Calculated change in volume per atom, maximum gap near the Fermi level and distance to the site's neighbours of point defects in crystals that contain oxygen

This table covers 11 point defects in crystals that contain oxygen. For each, it gives the change in volume per atom, maximum gap near the Fermi level and distance to the site's neighbours. We calculated them with PBE in VASP.

| crystal | crystal structure | defect | change in volume (%) | max. gap near the Fermi level (eV) | mean distance to neighbours (Å) |
|---|---|---|---|---|---|
| HfTiO4 | P2_12_12 | V-doped, cell of 24 atoms | -0.04 | 1.6 | 1.978 |
| WO3 | Cmcm | 16.7% F | 0.43 | 0.9 | 2.086 |
| LiNbO3 | R3c | Mg-doped, cell of 40 atoms | 0.56 | 3.2 | 2.121 |
| ZrHfSi2O8 | I-4m2 | 4.17% N | 0.64 | 3.3 | 1.718 |
| SiO2 | C2 | 6.25% N | 0.69 | 4.0 | 1.702 |
| Si3GeO8 | C2 | 6.25% N | 0.94 | 3.2 | 1.781 |
| BPO4 | I-4 | Si-doped, cell of 30 atoms | 2.93 | 6.9 | 1.626 |
| TiO2 | Pbcn | 25% Nb | 3.68 | 2.5 | 2.015 |
| MgAlGaO4 | Imma | Sb-doped, cell of 28 atoms | 5.18 | 1.3 | 2.210 |
| MgZnO2 | P3m1 | 25% Sb, −1% biaxial strain in the (0001) plane | 5.31 | 2.2 | 2.260 |
| Cu2O | Cmme | Cl-doped, +2.4% biaxial strain in the (110) plane, cell of 24 atoms | 6.96 | 0.4 | 2.225 |

The maximum gap near the Fermi level is largest for Si-doped BPO4, at 6.9 eV. It is smallest for Cl-doped Cu2O, at 0.4 eV. The distance to the site's neighbours tends to fall as the maximum gap near the Fermi level rises. When the maximum gap near the Fermi level is larger, the distance to the site's neighbours is mostly smaller. Mg-doped LiNbO3 and V-doped HfTiO4 break the pattern. The maximum gap near the Fermi level is 3.2 eV for Mg-doped LiNbO3 and 1.6 eV for V-doped HfTiO4. The distance to the site's neighbours is 2.121 Å for Mg-doped LiNbO3 and 1.978 Å for V-doped HfTiO4, so that of Mg-doped LiNbO3 is larger.